### Crystals of space group P-43m that contain nitrogen compared by band gaps

The table lists the band gaps of 10 crystals of space group P-43m that contain nitrogen, calculated with G0W0@PBEsol in VASP. A separate method, PBEsol, was used to relax the structures first. The mean atomic mass follows directly from the formula and is not a calculated value.

| crystal | band gap (eV) | mean atomic mass (u) |
|---|---|---|
| AlIn3N4 | 1.135 | 53 |
| Y3GaN4 | 1.160 | 49 |
| Ga3AlN4 | 3.678 | 37 |
| Sc3AlN4 | 3.641 | 27 |
| GaAl3N4 | 4.805 | 26 |
| InB3N4 | 4.577 | 25 |
| ScAl3N4 | 4.432 | 23 |
| Al3BN4 | 4.692 | 18 |
| ScB3N4 | 3.881 | 17 |
| AlB3N4 | 5.140 | 14 |

The largest band gap belongs to AlB3N4, at 5.140 eV, and the smallest band gap to AlIn3N4, at 1.135 eV. Crystals with a higher mean atomic mass mostly have a smaller band gap. An exception: GaAl3N4 has a higher mean atomic mass than ScB3N4 (26 u against 17 u), and still its band gap of 4.805 eV is larger than that of ScB3N4, 3.881 eV.